# Bulk modulus, maximum zone-centre phonon frequency without LO shift, elastic constant C11 and shear modulus in a set of crystals of two elements

For 10 crystals of two elements, the bulk modulus, maximum zone-centre phonon frequency without LO shift, elastic constant C11 and shear modulus were obtained from PET-OMAD-S calculations carried out with UPET, and the results are collected in the following table.

| crystal | bulk modulus (GPa) | max. phonon at Γ, no LO shift (cm⁻¹) | C11 (GPa) | shear modulus (GPa) |
|---|---|---|---|---|
| MgTe (wurtzite) | 36.25 | 259 | 52 | 12 |
| SrMg (CsCl type) | 19.85 | 169 | 27 | 12 |
| Ge5Sn7 (P3m1) | 45.59 | 242 | 72 | 20 |
| ZnTe (rock salt) | 57.19 | 85 | 117 | 22 |
| Ge5Sn (I-4m2) | 57.73 | 267 | 104 | 31 |
| AuPt7 (Fm-3m) | 244.85 | 198 | 280 | 41 |
| RhTe2 (Pa-3) | 107.04 | 198 | 175 | 47 |
| HfW2 (cubic Laves) | 214.51 | 272 | 309 | 81 |
| TaW3 (R-3m) | 264.25 | 208 | 399 | 99 |
| TiB2 (P6/mmm) | 241.92 | 886 | 635 | 248 |

As a rule, those crystals whose elastic constant C11 is higher also have a shear modulus that is higher. An exception is ZnTe compared with Ge5Sn. Its elastic constant C11 is higher: 117 GPa versus 104 GPa. Its shear modulus is lower: 22 GPa versus 31 GPa.